Below are 8 point defects in crystals that contain germanium. For each, outward shift of the neighbours and maximum shift of a host atom were calculated with PET-MAD-S 1.6, using UPET.

```
crystal    crystal structure                                                                 defect  mean outward shift of neighbours (Å)  max. shift of a host atom (Å)
Si5GeSnPb                 Cm                                           Sn vacancy, cell of 31 atoms                                 -0.48                            1.3
Si3Ge2C                 P3m1                                     Si-on-C antisite, cell of 24 atoms                                  0.32                            0.3
SnGeSiC               P6_3mc                                            C vacancy, cell of 31 atoms                                 -0.48                            0.5
SiGe                wurtzite                                    Ge-on-Si antisite, cell of 36 atoms                                  0.04                            0.0
GeSnSe4                  I-4  Sn vacancy, +0.8% biaxial strain in the (001) plane, cell of 29 atoms                                 -0.54                            1.6
Si2GeSnC2               P3m1                                           Sn vacancy, cell of 23 atoms                                  0.07                            0.4
Si3Ge                   C2/m                   Si vacancy (next to 2 Ge and 2 Si), cell of 31 atoms                                 -0.30                            0.4
Si2Ge9Sn                P3m1                      Ge-on-Si antisite (site 1 of 2), cell of 36 atoms                                  0.05                            0.1
```

- A larger maximum shift of a host atom mostly goes with a smaller outward shift of the neighbours.
- Compare the Si-on-C antisite in Si3Ge2C and the Ge-on-Si antisite in SiGe. For the Si-on-C antisite in Si3Ge2C, the maximum shift of a host atom is 0.3 Å, for the Ge-on-Si antisite in SiGe it is 0.0 Å. So the maximum shift of a host atom of the Si-on-C antisite in Si3Ge2C is larger. But the outward shift of the neighbours of the Si-on-C antisite in Si3Ge2C, 0.32 Å, is larger than that of the Ge-on-Si antisite in SiGe, 0.04 Å.
- The outward shift of the neighbours is largest for the Si-on-C antisite in Si3Ge2C (0.32 Å) and smallest for the Sn vacancy in GeSnSe4 (-0.54 Å).